This table holds 12 crystals of space group Cm that contain nitrogen. Each row gives the density, effective hole mass and minimum direct gap, calculated with PBEsol in VASP. We cannot tell from these calculations whether all the crystals can be made. Some of them are so far only on paper.

| crystal | density (g/cm³) | hole mass (mₑ) | minimum direct gap (eV) |
|---|---|---|---|
| La3Al3N2O6 | 4.95 | 3.69 | 2.5 |
| Sc3Al2BN6 | 3.28 | 1.27 | 2.4 |
| AlGa7N8 | 5.79 | 0.53 | 2.1 |
| Al4Ga3InN8 | 4.96 | 0.77 | 2.1 |
| Sc3GaIn2N6 | 5.12 | 0.84 | 1.7 |
| ScAlGa2In2N6 | 5.61 | 1.17 | 1.4 |
| AlGa3InN5 | 7.07 | 0.58 | 1.4 |
| Y2Sc2InN5 | 5.89 | 0.46 | 1.4 |
| Ga4InBN6 | 6.13 | 0.48 | 1.4 |
| Y2ScAlGaN5 | 5.52 | 0.49 | 1.4 |
| Y2Sc2GaN5 | 5.49 | 0.62 | 1.1 |
| Y2Sc2AlN5 | 5.01 | 0.55 | 0.8 |

Crystals with a larger effective hole mass mostly have a lower density. Y2Sc2AlN5 has an effective hole mass of 0.55 mₑ and a density of 5.01 g/cm³. ScAlGa2In2N6 has a larger effective hole mass, 1.17 mₑ. Its density, 5.61 g/cm³, is nonetheless higher. This pair goes against the trend. Replace one element by the next one down its group: Y2Sc2AlN5 5.01 g/cm³, Y2Sc2GaN5 5.49 g/cm³, Y2Sc2InN5 5.89 g/cm³. The density increases at each step.